The table lists band gap and effective hole mass for 8 crystals that contain nitrogen, calculated with rev-vdW-DF2 in CP2K 2026.2. The crystal structures come from an earlier relaxation with r2SCAN. Unlike the other values, the mean atomic mass follows directly from the formula.

| crystal | band gap (eV) | hole mass (mₑ) | mean atomic mass (u) |
|---|---|---|---|
| Na3BN2 (P2_1/c) | 1.691 | 3.14 | 18 |
| Hf3Si3N8 (R3) | 2.790 | 1.82 | 52 |
| Hf3N2O3 (Cmcm) | 3.438 | 1.01 | 76 |
| AlGa4BN6 (P3m1) | 2.410 | 0.60 | 33 |
| Sc2AlInN4 (Pmm2) | 1.200 | 0.58 | 36 |
| ScInN2 (Pmmn) | 1.716 | 0.58 | 47 |
| Sc3InN4 (C2/c) | 1.047 | 0.57 | 38 |
| La2Sc8AlInN12 (C2/m) | 0.538 | 0.48 | 39 |

A larger effective hole mass mostly goes with a larger band gap. Compare Na3BN2 with Hf3N2O3: the effective hole mass of Na3BN2 is larger at 3.14 mₑ (against 1.01 mₑ), but its band gap of 1.691 eV is smaller than the 3.438 eV of Hf3N2O3. The band gap is largest for Hf3N2O3, at 3.438 eV, and smallest for La2Sc8AlInN12, at 0.538 eV. Splitting the table gives a mean band gap of 1.125 eV for the 4 crystals that contain indium and 2.582 eV for the rest.

Some of these crystals exist only on paper. Whether each can be made lies outside what these calculations show.